This entry collects the mean nearest-neighbour distance, lattice parameter b and lattice parameter c of 8 crystals of space group Pnnm that contain carbon. The values are results of PBEsol calculations performed with GPAW 26.7.0.

```
crystal	mean nearest-neighbour distance (Å)	b (Å)	c (Å)
Zn2C	2.01	4.75	3.272
Cu2C	1.95	4.68	3.268
GeC	1.77	5.69	3.222
Co2C	1.88	4.33	2.852
SiC	1.74	5.55	3.072
Mg2C3	1.67	6.39	3.708
Fe2C	1.90	4.64	2.804
SnC	1.86	6.24	3.528
```

Crystals with a larger lattice parameter b tend, on the whole, to have a larger lattice parameter c as well. An exception is found in GeC and Zn2C. The lattice parameter b of GeC is larger (5.69 Å against 4.75 Å), but its lattice parameter c, at 3.222 Å, is smaller than that of Zn2C, at 3.272 Å. SiC and Cu2C also run counter to the general trend: with 5.55 Å against 4.68 Å, SiC has the larger lattice parameter b, while its lattice parameter c (3.072 Å) is smaller than that of Cu2C (3.268 Å). The series SiC 3.072 Å, GeC 3.222 Å, SnC 3.528 Å differs in one element only, taken successively down a group, and the lattice parameter c grows with each step.